Values of density and effective hole mass in crystals that contain iodine

The 9 crystals that contain iodine in the table below were calculated with PBEsol in VASP, and for each we give the density and effective hole mass.

| crystal | structure | density (g/cm³) | hole mass (mₑ) |
|---|---|---|---|
| Cu5AuI6 | P3m1 | 6.50 | 0.42 |
| ThPbI5Br | Cc | 5.62 | 0.50 |
| RbCaI3 | Pnma | 4.16 | 0.73 |
| RbKI2O8 | R-3m | 3.33 | 3.49 |
| Tl2ICl | Amm2 | 6.99 | 0.33 |
| Cs2TeICl5 | I4mm | 3.77 | 1.58 |
| Cs3I2Br | C2/m | 4.66 | 1.06 |
| Cs2GeSnI4Br2 | Pmmm | 4.66 | 0.32 |
| K4IBr2Cl | I4/mmm | 3.14 | 0.83 |

The effective hole mass is largest for RbKI2O8 (3.49 mₑ) and smallest for Cs2GeSnI4Br2 (0.32 mₑ). Crystals with a higher density mostly show a smaller effective hole mass, although not every pair need follow this. Cu5AuI6 and Cs2GeSnI4Br2 run against this pattern. Cu5AuI6 has the higher density (6.50 g/cm³ vs. 4.66 g/cm³), and still its effective hole mass, 0.42 mₑ, is larger than the 0.32 mₑ found for Cs2GeSnI4Br2.